# Films that contain gallium, calculated band gap and ionisation energy

For 11 films that contain gallium, band gap and ionisation energy were calculated with HSE06@PBE using GPAW 26.7.0. The results are tabulated below. All structures had been relaxed with PBEsol before these calculations.

| crystal | crystal structure | film | band gap (eV) | ionisation energy (eV) |
|---|---|---|---|---|
| AlGaInAs3(100) | Imm2 | 8.2 Å | 1.591 | 5.344 |
| GaIn2P3(100) | Imm2 | 6.1 Å | 1.182 | 5.656 |
| Ga2AsP(11-20) | P3m1 | 5.9 Å | 1.524 | 5.836 |
| GaBP2(11-20) | P3m1 | 3.5 Å | 1.977 | 6.029 |
| Al2Ga3AsP4(010) | Cm | 3.9 Å | 2.666 | 6.115 |
| GaInN2(010) | Cm | 8.4 Å | 1.732 | 6.200 |
| GaP(11-20) | wurtzite | 3.8 Å | 2.732 | 6.287 |
| GaInO3(0001) | R-3 | 4.7 Å | 2.898 | 6.568 |
| GaN(110) | zinc blende | 9.5 Å | 2.830 | 6.661 |
| YGaO3(001) | C2/m | 6.0 Å | 3.821 | 7.657 |
| Ga2O3(0001) | R-3c | 11.2 Å | 4.555 | 8.213 |

The band gap ranges from 1.182 eV for GaIn2P3(100) to 4.555 eV for Ga2O3(0001). Where the ionisation energy is higher, the band gap is mostly larger as well. GaIn2P3(100) departs from this. Its ionisation energy is higher than that of AlGaInAs3(100) (5.656 eV against 5.344 eV), yet its band gap is smaller (1.182 eV against 1.591 eV). The mean band gap is 3.758 eV for the 3 crystals that contain oxygen and 2.029 eV for the remainder.